**Table: band gap and volume per atom of crystals of 5 elements**

This table covers 8 crystals of 5 elements. It shows band gap and volume per atom. These were computed with r2SCAN, using VASP.

| crystal | band gap (eV) | volume per atom (Å³) |
|---|---|---|
| ThYNi4B4C2 (Cmmm) | 0.000 | 11.1 |
| CuAgHgSiSe4 (I-4) | 0.164 | 24.1 |
| Sn7PbTe4Se2S2 (P1) | 0.381 | 29.9 |
| AlInCuAuTe4 (I-4) | 0.602 | 30.2 |
| Al2In2SbAsP2 (Pm) | 0.812 | 25.7 |
| HfSiGeSnO8 (Pmmm) | 2.123 | 10.6 |
| KLaMgWO6 (F-43m) | 3.043 | 12.3 |
| BaSrZrHfO6 (P4mm) | 3.922 | 14.4 |

AlInCuAuTe4 has the largest volume per atom, at 30.2 Å³. HfSiGeSnO8 has the smallest, at 10.6 Å³. Knowing the volume per atom of a crystal here does not help to guess its band gap.